**Crystals with the cubic perovskite structure: calculated effective hole mass and band gap**

Table 1 gives calculated values of effective hole mass and band gap for 9 crystals with the cubic perovskite structure. The calculations used LDA (VWN) and were run in FLEUR. The atomic positions and cell shapes had been optimised with PBEsol in advance. The mean atomic mass requires no calculation beyond the formula of each crystal.

```
crystal	mean atomic mass (u)	hole mass (mₑ)	band gap (eV)
CsGeBr3	89	0.036	0.4
TlPbI3	158	0.097	1.1
CsPbI3	144	0.114	1.2
CsPbBr3	116	0.134	1.4
CsPbCl3	89	0.175	1.8
CaLiH3	10	0.238	0.9
PbTiO3	61	0.415	1.5
YBO3	30	0.737	3.0
YAlO3	33	0.795	2.8
```

The band gap ranges from 0.4 eV for CsGeBr3 to 3.0 eV for YBO3. The data show a tendency for the effective hole mass and the band gap to move together. A crystal with a larger effective hole mass mostly has a larger band gap. A counterexample is found in CaLiH3 and CsPbI3. With 0.238 mₑ against 0.114 mₑ, CaLiH3 has the larger effective hole mass. With 0.9 eV against 1.2 eV, its band gap is still smaller than that of CsPbI3. The series CsPbCl3 1.8 eV, CsPbBr3 1.4 eV, CsPbI3 1.2 eV differs only in one element, taken from successive rows of one group. Along it, the band gap decreases at each step.